# A comparison of electron affinity and band gap among films that contain gallium

The following table summarises calculated electron affinity and band gap for 8 films that contain gallium, obtained with PBE0@PBE in GPAW 26.7.0. All structures entering these calculations had previously been relaxed with LDA.

```
crystal          crystal structure    film  electron affinity (eV)  band gap (eV)
Ga2InAs3(100)                 Imm2   6.1 Å                   4.153          1.513
GaSb(110)              zinc blende  17.1 Å                   3.403          1.652
Al3GaSbAs3(010)                 Cm  10.2 Å                   3.942          1.842
AlGaSbAs(11-20)                R3m   8.3 Å                   3.543          1.992
Ga3AlAs4(010)                   Cm   9.9 Å                   3.353          2.560
GaN(110)               zinc blende   6.3 Å                   3.375          3.638
Ga2S3(010)                      Cc  12.6 Å                   3.684          3.834
AlGaO3(001)                   C2/m  11.0 Å                   4.378          4.176
```

The two ends of the range in band gap are marked by AlGaO3(001), with 4.176 eV, and by Ga2InAs3(100), with 1.513 eV. Here the electron affinity varies without any evident dependence on the band gap. Taking the 4 crystals that contain arsenic as one group, their mean band gap comes to 1.977 eV, against 3.325 eV for all other crystals in the table.